Calculated density and effective hole mass of crystals that contain antimony

The following table collects calculated values of the density and effective hole mass for 9 crystals that contain antimony. Each value was obtained with rSCAN, as implemented in VASP.

| crystal | structure | density (g/cm³) | hole mass (mₑ) |
|---|---|---|---|
| B6Sb3AsP2 | P31m | 5.19 | 0.31 |
| AlGa2Sb3 | I-4m2 | 5.05 | 0.10 |
| BaCa2PbBiSbS | I4mm | 5.42 | 0.30 |
| AlGa2Sb3 | Imm2 | 5.05 | 0.11 |
| Al2GaInSb4 | R3m | 4.89 | 0.11 |
| Ta2Fe2BiSb | P-4m2 | 12.53 | 0.97 |
| Al4SbAs3 | P-43m | 3.86 | 0.23 |
| Al3InSb4 | R3m | 4.59 | 0.18 |
| Na3Sb | P6_3/mmc | 2.72 | 0.32 |

The density ranges from 2.72 g/cm³ for Na3Sb to 12.53 g/cm³ for Ta2Fe2BiSb. The effective hole mass does not follow the density in any evident way.